## Table of volumes per atom for crystals of space group I-4m2 that contain tellurium

The volumes per atom of 13 crystals of space group I-4m2 that contain tellurium are listed below. They were computed with VASP 6.6.1, using r2SCAN. The mean atomic mass depends only on the formula, not on the calculations.

| crystal | mean atomic mass (u) | volume per atom (Å³) |
|---|---|---|
| GeBi2Te4 | 143 | 33.598 |
| Hg3Te2Se | 156 | 33.560 |
| ZnCd2Te3 | 112 | 32.981 |
| GeBiSbTe4 | 131 | 32.887 |
| KLiCdTe2 | 83 | 31.545 |
| KLiHgTe2 | 100 | 31.321 |
| Sc2SnTe4 | 103 | 31.267 |
| Zn2Cd3Te4Se | 106 | 31.201 |
| Hg5TeS4 | 126 | 27.907 |
| Sc2GeTe2Se2 | 82 | 26.205 |
| Ga2GeTe2Se2 | 89 | 24.663 |
| Zn5TeSe2S2 | 68 | 22.478 |
| Zn3TeS2 | 65 | 22.327 |

The volume per atom and the mean atomic mass tend to rise together. Where the volume per atom is larger, the mean atomic mass is mostly higher too. KLiCdTe2 does not fit the pattern when set beside Hg5TeS4. Its volume per atom is larger (31.545 Å³ against 27.907 Å³). Its mean atomic mass is lower (83 u against 126 u). If only the 3 crystals that contain sulfur are counted, the mean volume per atom is 24.237 Å³. The other crystals give a mean of 30.923 Å³. The volume per atom is largest for GeBi2Te4, with 33.598 Å³. It is smallest for Zn3TeS2, with 22.327 Å³.